# Minimum optical phonon frequency, maximum zone-centre phonon frequency without LO shift, band gap and mean nearest-neighbour distance of crystals that contain zinc

Listed here are 9 crystals that contain zinc together with their minimum optical phonon frequency, maximum zone-centre phonon frequency without LO shift, band gap and mean nearest-neighbour distance, which were obtained from PBEsol calculations in SIESTA.

| crystal | min. optical phonon at Γ (cm⁻¹) | max. phonon at Γ, no LO shift (cm⁻¹) | band gap (eV) | mean nearest-neighbour distance (Å) |
|---|---|---|---|---|
| Zn2Pt (antifluorite) | 159.9 | 168.03 | 0.000 | 2.540 |
| Sc2ZnPb (P4/mmm) | 92.4 | 223.41 | 0.000 | 2.950 |
| YZnIn (Imma) | 50.9 | 227.73 | 0.000 | 2.944 |
| Zn3Te2Se (P3m1) | 34.6 | 238.40 | 0.768 | 2.525 |
| YZnSn (Imma) | 34.8 | 249.84 | 0.000 | 2.925 |
| MgZnSe2 (P6_3mc) | 29.6 | 327.98 | 1.715 | 2.495 |
| CaZnO2 (P-4m2) | 173.4 | 498.61 | 1.066 | 2.067 |
| Zn3O4 (Fd-3m) | 89.0 | 617.39 | 0.000 | 1.966 |
| Ca2ZnWO6 (I4/m) | -129.6 | 850.76 | 2.939 | 2.029 |

There is a general tendency for the maximum zone-centre phonon frequency without LO shift to be lower where the mean nearest-neighbour distance is larger. This does not hold for YZnIn compared with Zn2Pt. With a larger mean nearest-neighbour distance, 2.944 Å versus 2.540 Å, YZnIn nonetheless has a higher maximum zone-centre phonon frequency without LO shift, 227.73 cm⁻¹ versus 168.03 cm⁻¹.

With 2.950 Å, Sc2ZnPb shows the largest mean nearest-neighbour distance in the table, while the smallest mean nearest-neighbour distance, 1.966 Å, belongs to Zn3O4. A similar mean nearest-neighbour distance does not guarantee a similar maximum zone-centre phonon frequency without LO shift: CaZnO2 and Ca2ZnWO6 have 2.067 Å and 2.029 Å, respectively, but 498.61 cm⁻¹ and 850.76 cm⁻¹.

By convention, the phonon frequencies below report imaginary modes as negative numbers, and these mark the structure as unstable in this form.